## Density of states near the Fermi level, maximum shift of a host atom, defect formation energy and outward shift of the neighbours of point defects in crystals that contain carbon

For 14 point defects in crystals that contain carbon, we calculated the density of states near the Fermi level, maximum shift of a host atom, defect formation energy and outward shift of the neighbours with r2SCAN as implemented in the unnamed plane-wave code.

```
crystal	crystal structure	defect	DOS within 0.4 eV of the Fermi level (states/eV per atom)	max. shift of a host atom (Å)	defect formation energy (eV)	mean outward shift of neighbours (Å)
HfTi2CN2	Imm2	Ti vacancy (site 2 of 2), cell of 29 atoms	0.27	0.15	4.28	0.118
ZrHfC2	R-3m	Zr vacancy, cell of 27 atoms	0.29	0.12	9.60	0.118
Hf3Ti3C2N4	Cm	Ti vacancy (next to 3 C and 3 N), cell of 35 atoms	0.24	0.16	4.80	0.112
ZrHf4C5	C2/m	C vacancy (next to 6 Hf), cell of 29 atoms	0.15	0.10	1.56	0.091
Ti6CN5	C2/m	Ti vacancy (next to 6 N), cell of 23 atoms	0.30	0.09	3.71	0.083
TaWC	P3m1	W vacancy, cell of 26 atoms	0.34	0.10	3.06	0.071
Ta3Nb2C5	R-3m	Ta vacancy (site 2 of 2), cell of 39 atoms	0.30	0.10	4.52	0.053
Hf3GaC	Cmcm	C vacancy, cell of 29 atoms	0.54	0.06	3.10	0.039
Nb2CN	Pmm2	N vacancy, cell of 31 atoms	0.49	0.04	3.54	0.038
Nb3CN2	Amm2	C vacancy, cell of 29 atoms	0.33	0.04	1.68	0.037
TiNb3C2N2	P-6m2	C vacancy, cell of 31 atoms	0.44	0.08	1.14	0.033
NbW2Mo2C5	P3m1	C vacancy (next to 6 Mo), cell of 39 atoms	0.31	0.04	2.14	0.025
Ti3WC2	Ima2	Ti vacancy (site 2 of 2), cell of 23 atoms	0.54	0.11	4.04	-0.001
Re2C	P6_3/mmc	C vacancy, cell of 23 atoms	0.35	0.03	1.87	-0.004
```

Crystals with a higher defect formation energy tend to have a larger maximum shift of a host atom as well. The tendency does not hold for the N vacancy in Nb2CN and the C vacancy in ZrHf4C5. Although the N vacancy in Nb2CN has a higher defect formation energy, 3.54 eV compared with 1.56 eV, its maximum shift of a host atom of 0.04 Å is smaller than the 0.10 Å of the C vacancy in ZrHf4C5. The same kind of deviation occurs for the C vacancy in NbW2Mo2C5 and the C vacancy in TiNb3C2N2. The C vacancy in NbW2Mo2C5 shows the higher defect formation energy of the two, 2.14 eV compared with 1.14 eV. Its maximum shift of a host atom is still smaller than that of the C vacancy in TiNb3C2N2, 0.04 Å compared with 0.08 Å. Across the table, the defect formation energy spans from 1.14 eV for the C vacancy in TiNb3C2N2 up to 9.60 eV for the Zr vacancy in ZrHfC2.

We consider neutral defects only. Their energies are computed for atoms exchanged with the pure elements.